# Summary of Debye temperature, lattice parameter c and volume per atom in crystals of the NiAs type

The table lists the Debye temperature, lattice parameter c and volume per atom of 19 crystals of the NiAs type, calculated with PBEsol in VASP 6.6.1.

| crystal | elastic Debye temperature (K) | c (Å) | volume per atom (Å³) |
|---|---|---|---|
| VP | 655.9 | 6.25 | 12.884 |
| NiAs | 360.3 | 4.95 | 13.905 |
| CoCu | 426.5 | 8.33 | 10.870 |
| AgPt | 266.8 | 9.40 | 15.622 |
| ZnCu | 340.8 | 8.29 | 12.417 |
| HgTe | 127.8 | 7.32 | 27.591 |
| LiBr | 267.4 | 6.34 | 19.740 |
| HfC | 476.9 | 5.71 | 12.913 |
| AlRh | 431.0 | 7.84 | 13.779 |
| SrO | 397.8 | 6.17 | 16.649 |
| SiC | 1076.3 | 4.74 | 8.356 |
| ScN | 806.4 | 5.47 | 11.558 |
| LaI | 235.6 | 9.45 | 31.253 |
| LaTe | 203.0 | 8.03 | 33.280 |
| BaO | 267.0 | 6.54 | 19.861 |
| TaC | 532.9 | 5.53 | 11.545 |
| ZnTe | 159.1 | 6.61 | 22.886 |
| CdSe | 164.1 | 6.58 | 22.713 |
| CoAs | 443.7 | 4.95 | 13.221 |

Of all entries, SiC has the highest Debye temperature, at 1076.3 K, and HgTe the lowest, at 127.8 K. As the volume per atom rises, the Debye temperature mostly drops, though not in every case. Despite a volume per atom of 12.884 Å³, larger than the 10.870 Å³ of CoCu, VP has a Debye temperature of 655.9 K, which is higher than the 426.5 K of CoCu. Likewise, the Debye temperature of AlRh is higher than that of ZnCu (431.0 K against 340.8 K), even though AlRh has the larger volume per atom, 13.779 Å³ compared with 12.417 Å³.